### Computed maximum gap near the Fermi level, distance to the site's neighbours and change in volume per atom for point defects in crystals that contain tantalum

Here we collect maximum gap near the Fermi level, distance to the site's neighbours and change in volume per atom of 11 point defects in crystals that contain tantalum, each value calculated with r2SCAN using the unnamed code.

```
crystal    crystal structure                      defect  max. gap near the Fermi level (eV)  mean distance to neighbours (Å)  change in volume (%)
MgTa2O6             P4_2/mnm  Ru-doped, cell of 36 atoms                                1.36                             1.96                 -0.75
LaTa2AgO7              I-4m2  Nb-doped, cell of 44 atoms                                1.70                             2.01                 -0.01
Ta3N5                   Cmcm                    16.7% Sn                                1.85                             2.17                  2.15
Ta2O5                   Cmmm                      25% Mo                                1.25                             1.97                 -0.50
Sr2TaAlO6              Fm-3m                     16.7% S                                4.00                             2.54                 28.96
Ba5Ta4O15              P-3m1  Cs-doped, cell of 24 atoms                                3.49                             2.92                  1.02
YTaO4                   C2/c                    12.5% Mo                                2.48                             1.87                 -0.07
CaTa4O11              P6_322  Zr-doped, cell of 32 atoms                                3.22                             2.08                  2.21
LuTa2InO8                 P2  Zr-doped, cell of 48 atoms                                4.10                             2.13                 -0.15
TaInO4                  P2/c                     6.25% H                                3.79                             2.10                  0.81
Li7TaO6                   R3  Na-doped, cell of 28 atoms                                4.92                             2.19                  3.54
```

The maximum gap near the Fermi level and the distance to the site's neighbours tend to rise together here: a larger maximum gap near the Fermi level usually comes with a larger distance to the site's neighbours. Not every pair follows the pattern. For Zr-doped LuTa2InO8 and Cs-doped Ba5Ta4O15, the maximum gaps near the Fermi level are 4.10 eV and 3.49 eV, so Zr-doped LuTa2InO8 has the larger maximum gap near the Fermi level, yet the distances to the site's neighbours are 2.13 Å and 2.92 Å, and the distance to the site's neighbours of Zr-doped LuTa2InO8 is the smaller one.